**Band gap, electron affinity and ionisation energy in a set of films that contain aluminium**

For 10 films that contain aluminium, the band gap, electron affinity and ionisation energy were calculated with PBEsol, using GPAW 26.7.0, and are listed in the table. The structures used here come from an earlier relaxation with PBE.

```
crystal,crystal structure,film,band gap (eV),electron affinity (eV),ionisation energy (eV)
Al2GaSb2As(11-20),P3m1,6.4 Å,0.19,4.70,4.89
Al5GaAs6(10-10),P31m,6.1 Å,0.89,4.57,5.46
AlGaPN(11-20),R3m,7.1 Å,0.93,4.50,5.43
Al4GaAs5(100),Imm2,8.1 Å,1.14,4.18,5.32
Al5Ga3In2N10(11-20),–,"8 Å, In at the surface",1.25,4.01,5.27
AlInSbAs(11-20),R3m,4.4 Å,1.44,3.77,5.21
Al3Ga2As3P2(100),Imm2,4.0 Å,1.95,3.59,5.55
GaAlP2(11-20),P3m1,3.9 Å,2.08,3.71,5.78
AlBiO3(11-20),R3c,5.4 Å,2.41,2.62,5.03
AlN(10-10),wurtzite,16.3 Å,2.74,2.97,5.71
```

The largest band gap in the table belongs to AlN(10-10), at 2.74 eV, and the smallest to Al2GaSb2As(11-20), at 0.19 eV. As a rule, the electron affinity is smaller where the band gap is larger, though the trend is not strict. One exception is GaAlP2(11-20). Its band gap of 2.08 eV is larger than the 1.95 eV of Al3Ga2As3P2(100), but its electron affinity, 3.71 eV, is larger than that of Al3Ga2As3P2(100), 3.59 eV. The 7 crystals that contain gallium have a mean band gap of 1.20 eV, while the others have a mean of 2.20 eV.